Using Quantum ESPRESSO, we computed the minimum direct gaps of 7 crystals that contain scandium at the PBE+U level. The results are listed in the table. The structures entering the calculations were taken from an earlier relaxation with PBEsol. The mean atomic mass is determined by the composition and is therefore not an outcome of the calculations.

```
crystal    structure  mean atomic mass (u)  minimum direct gap (eV)
BaSc2TiO6       Imm2                  37.1                      3.2
ScZnAlO4         R3m                  28.8                      3.7
ScZn3InO6        R3m                  41.1                      1.8
ScInCu2O4       C2/m                  43.9                      1.7
CaSc2TiO6       Imm2                  27.4                      3.2
SrSc2TiO6       Imm2                  32.1                      3.2
ScGaCu2O4      P-3m1                  38.2                      2.4
```

- Of all entries, the minimum direct gap is largest for ScZnAlO4, at 3.7 eV, and smallest for ScInCu2O4, at 1.7 eV.
- In general, the minimum direct gap decreases as the mean atomic mass increases, so that a higher mean atomic mass mostly goes with a smaller minimum direct gap.
- This trend is not without exceptions. ScZnAlO4 has a higher mean atomic mass than CaSc2TiO6 (28.8 u against 27.4 u), yet its minimum direct gap is larger (3.7 eV against 3.2 eV).

Whether all of these crystals can actually be made is not something these calculations can show, and some are known only on paper.